Calculations with HSE06@PBE in GPAW 26.7.0 give the band gap, electron affinity and ionisation energy of 12 films with (10-10) faces that contain sulfur. The table collects the results. The crystal structures had been relaxed beforehand with PBEsol.

| crystal | crystal structure | film | band gap (eV) | electron affinity (eV) | ionisation energy (eV) |
|---|---|---|---|---|---|
| GaInS3(10-10) | R32 | 3.7 Å | 2.963 | 4.117 | 7.08 |
| Zn4Se3S(10-10) | – | 14 Å, S at the surface | 2.769 | 3.686 | 6.46 |
| Zn2TeS(10-10) | – | 7 Å, S at the surface | 2.750 | 3.653 | 6.40 |
| Si5S2O8(10-10) | – | 7 Å, S at the surface | 2.635 | 4.773 | 7.41 |
| Al6SeC3S2(10-10) | – | 10 Å, Al at the surface | 2.422 | 2.884 | 5.31 |
| CdS(10-10) | wurtzite | 14.3 Å | 2.288 | 4.285 | 6.57 |
| LiGaS2(10-10) | P-3m1 | 18.3 Å | 2.237 | 4.632 | 6.87 |
| ZnS(10-10) | P6_3mc | 4.4 Å | 1.826 | 3.833 | 5.66 |
| Al5InSeC3S2(10-10) | – | 10 Å, In at the surface | 1.720 | 3.314 | 5.03 |
| CdHgS2(10-10) | P6_3mc | 7.2 Å | 1.682 | 4.579 | 6.26 |
| Pb6SeS5(10-10) | P-3m1 | 3.6 Å | 1.490 | 3.465 | 4.95 |
| PbSnS2(10-10) | R-3m | 7.1 Å | 1.237 | 4.021 | 5.26 |

A trend is visible. Crystals with a larger electron affinity mostly show a higher ionisation energy. Not every pair follows this. PbSnS2(10-10) has an electron affinity of 4.021 eV, and Zn2TeS(10-10) one of 3.653 eV. The ionisation energy of PbSnS2(10-10) is lower, however, at 5.26 eV compared with 6.40 eV.

The same holds for CdHgS2(10-10) and GaInS3(10-10). The electron affinity of CdHgS2(10-10) is 4.579 eV, and that of GaInS3(10-10) is 4.117 eV. Thus CdHgS2(10-10) has the larger electron affinity. Its ionisation energy of 6.26 eV is nevertheless lower than the 7.08 eV of GaInS3(10-10). On average, the ionisation energy is 5.44 eV for the 4 crystals that contain selenium, and 6.44 eV for the rest. The ionisation energy spans a range from 4.95 eV for Pb6SeS5(10-10) to 7.41 eV for Si5S2O8(10-10).